Computed effective hole mass and band gap of crystals of three elements

We calculated effective hole mass and band gap for 7 crystals of three elements. The method was LDA (VWN). The program was FLEUR. The results are listed below. Before these calculations, all structures had been relaxed with PBE. The mean atomic mass is not a result of the calculations. It follows from the formula.

| crystal | mean atomic mass (u) | hole mass (mₑ) | band gap (eV) |
|---|---|---|---|
| ScTaO4 (P-4m2) | 48 | 1.30 | 2.5 |
| YTaO4 (P-4m2) | 56 | 1.33 | 2.3 |
| Zr3GeO8 (Cmmm) | 40 | 2.08 | 2.1 |
| Li6HgO4 (P4_2/nmc) | 28 | 2.04 | 1.8 |
| ZrGeO4 (Cmmm) | 38 | 1.69 | 1.2 |
| Al4SbAs3 (P-43m) | 57 | 0.17 | 0.6 |
| VGaO4 (Cmmm) | 31 | 1.98 | 0.4 |

A larger effective hole mass tends to go with a lower mean atomic mass. Zr3GeO8 and VGaO4 run against this tendency. The effective hole mass of Zr3GeO8 is larger, at 2.08 mₑ against 1.98 mₑ. Yet its mean atomic mass is higher, at 40 u against 31 u.

The effective hole mass ranges from 0.17 mₑ for Al4SbAs3 to 2.08 mₑ for Zr3GeO8. Zr3GeO8 and Li6HgO4 have nearly the same effective hole mass, 2.08 mₑ and 2.04 mₑ. Their mean atomic masses differ clearly, at 40 u and 28 u.